**Density and volume per atom of crystals that contain carbon**

Using r2SCAN in VASP, we calculated the density and volume per atom of 14 crystals that contain carbon, and the results are listed below. The column for mean atomic mass is taken from the formula of each crystal, not from the calculations. These results do not show which of the crystals can be made, and some of them have only ever existed on paper.

| crystal | density (g/cm³) | volume per atom (Å³) | mean atomic mass (u) |
|---|---|---|---|
| KCO2 (C2/m) | 2.292 | 15.054 | 21 |
| Ca2LaPC (P4mm) | 3.397 | 25.623 | 52 |
| Ti2CO2 (I-4m2) | 3.618 | 12.828 | 28 |
| Si8GeSnC6 (Pm) | 3.977 | 12.738 | 31 |
| Si3Ge4C (Cm) | 4.300 | 18.670 | 48 |
| Cs2PdC2 (P-3m1) | 4.447 | 29.591 | 79 |
| SiGeC (Ima2) | 4.575 | 13.638 | 38 |
| CaHgC2O6 (R-3) | 4.845 | 12.361 | 36 |
| Nb2CN (P-3m1) | 8.045 | 10.931 | 53 |
| GePbC2 (P-4m2) | 8.461 | 14.909 | 76 |
| Hf2Ti3CN4 (I4mm) | 8.925 | 10.579 | 57 |
| Zr3Hf2C5 (R-3m) | 8.944 | 12.824 | 69 |
| Ti2Ta2NbC5 (Imm2) | 9.384 | 10.804 | 61 |
| TaWSiC (R3m) | 12.405 | 13.549 | 101 |

The table spans density values from 2.292 g/cm³ for KCO2 up to 12.405 g/cm³ for TaWSiC. On the whole, mean atomic mass and density go together here: where the mean atomic mass is higher, the density is usually higher too. Counterexample: Cs2PdC2, mean atomic mass 79 u, density 4.447 g/cm³, against Hf2Ti3CN4, mean atomic mass 57 u, density 8.925 g/cm³. The mean atomic mass is higher for Cs2PdC2, the density lower. Comparing Cs2PdC2 and Hf2Ti3CN4, Cs2PdC2 has heavier atoms but still ends up less dense. The roomier packing of Cs2PdC2 (29.591 Å³ per atom, versus 10.579 Å³) is what does it, since density is mean atomic mass divided by volume per atom. A similar mean atomic mass does not guarantee a similar density. For Ca2LaPC the values are 52 u and 3.397 g/cm³, for Nb2CN they are 53 u and 8.045 g/cm³.